Calculated ionisation energy, electron affinity and band gap for sheets that contain antimony

For this report, 8 sheets that contain antimony were studied. Their ionisation energy, electron affinity and band gap, as calculated with r2SCAN in VASP, are shown in the table. For the relaxation of the crystal structures, PBE+D3(BJ) was used, a different method from the one behind these values.

| crystal | form | ionisation energy (eV) | electron affinity (eV) | band gap (eV) |
|---|---|---|---|---|
| MnBiSbTe4 | single layer | 4.705 | 3.9 | 0.79 |
| Sb2Te3 | parallel, Te over Sb | 4.727 | 4.1 | 0.63 |
| Sb2Se3 | 2 layers | 5.122 | 4.2 | 0.94 |
| SbBr3 | 4 layers | 6.735 | 4.2 | 2.52 |
| BiSb3Te6 | 2 layers | 4.790 | 4.2 | 0.57 |
| Bi2Sb4Te6Se3 | 2 layers | 4.969 | 4.3 | 0.63 |
| BiSb3Te2Se4 | 2 layers | 5.341 | 4.6 | 0.70 |
| BiSbS3 | single layer | 6.093 | 5.1 | 1.04 |

SbBr3 has the largest band gap in the table (2.52 eV), while the smallest band gap belongs to BiSb3Te6 (0.57 eV). There is a general tendency for the ionisation energy and the band gap to rise together, so a higher ionisation energy usually comes with a larger band gap. Bi2Sb4Te6Se3 and MnBiSbTe4 go against this tendency. Bi2Sb4Te6Se3 has the higher ionisation energy of the two (4.969 eV against 4.705 eV), but its band gap (0.63 eV) is smaller than that of MnBiSbTe4 (0.79 eV). For the crystals that contain tellurium, 5 in total, the mean band gap is 0.66 eV. For the rest it is 1.50 eV.